## Computed minimum direct gap, ionisation energy and electron affinity for films with (001) faces

Listed are 11 films with (001) faces with their minimum direct gap, ionisation energy and electron affinity, each calculated with PBE in GPAW. The crystal structures had been relaxed beforehand with PBEsol.

| crystal | crystal structure | film | minimum direct gap (eV) | ionisation energy (eV) | electron affinity (eV) |
|---|---|---|---|---|---|
| Na2SO4(001) | Fddd | 15.4 Å | 4.9 | 6.99 | 2.064 |
| KCl(001) | rock salt | 6.2 Å | 4.9 | 6.17 | 1.281 |
| Na5Br2Cl3(001) | C2/m | 12.8 Å | 4.5 | 6.62 | 2.118 |
| K2MgH2F2(001) | I4/mmm | 6.6 Å | 3.7 | 4.21 | 0.817 |
| ZnSiO3(001) | C2/m | 11.0 Å | 2.9 | 7.58 | 4.646 |
| Si5Se2O8(001) | – | 9 Å, Se at the surface | 2.5 | 6.46 | 4.038 |
| AgAsO2(001) | C2 | 18.9 Å | 2.4 | 5.06 | 2.786 |
| Hg2P3Cl(001) | C2/c | 3.7 Å | 2.3 | 5.21 | 3.213 |
| YGaO3(001) | C2/m | 6.0 Å | 2.2 | 6.37 | 4.130 |
| GaN(001) | rock salt | 12.7 Å | 1.7 | 4.68 | 4.413 |
| OsSe2(001) | – | 9 Å, Se at the surface | 0.3 | 4.74 | 4.455 |

The 3 crystals that contain chlorine have a mean minimum direct gap of 3.9 eV, the others one of 2.6 eV. A larger minimum direct gap mostly goes with a smaller electron affinity. The tendency does not hold for ZnSiO3(001) and Hg2P3Cl(001): the minimum direct gap of ZnSiO3(001) is larger (2.9 eV against 2.3 eV), but its electron affinity, 4.646 eV, is larger than that of Hg2P3Cl(001), 3.213 eV.